# Calculated maximum gap near the Fermi level and change in volume per atom of point defects in crystals that contain oxygen

For each of 8 point defects in crystals that contain oxygen the table gives maximum gap near the Fermi level and change in volume per atom from PBE calculations run in Quantum ESPRESSO 7.5.

<table>
<tr><th>crystal</th><th>crystal structure</th><th>defect</th><th>max. gap near the Fermi level (eV)</th><th>change in volume (%)</th></tr>
<tr><td>Ba3HfTi2O9</td><td>Pmm2</td><td>Cl-doped, cell of 30 atoms</td><td>2.36</td><td>6.823</td></tr>
<tr><td>ZrO2</td><td>Ccce</td><td>25% Y, +1.5% biaxial strain in the (110) plane</td><td>4.18</td><td>2.693</td></tr>
<tr><td>LiNbO3</td><td>R-3</td><td>Na-doped, cell of 40 atoms</td><td>3.97</td><td>2.212</td></tr>
<tr><td>VCrO4</td><td>Cmcm</td><td>16.7% Hf</td><td>0.62</td><td>1.513</td></tr>
<tr><td>MgZnO2</td><td>P3m1</td><td>Ag-doped, +0.8% biaxial strain in the (0001) plane, cell of 36 atoms</td><td>1.29</td><td>1.409</td></tr>
<tr><td>La2YAlO6</td><td>R-3</td><td>8.33% N</td><td>2.99</td><td>0.961</td></tr>
<tr><td>HfO2</td><td>P2_1/c</td><td>F-doped, cell of 24 atoms</td><td>4.09</td><td>0.499</td></tr>
<tr><td>PbTiO3</td><td>I4/m</td><td>25% V</td><td>1.62</td><td>-0.959</td></tr>
</table>

The maximum gap near the Fermi level ranges from 0.62 eV for VCrO4 with 16.7% Hf to 4.18 eV for ZrO2 with 25% Y. The table shows no clear relation between maximum gap near the Fermi level and change in volume per atom.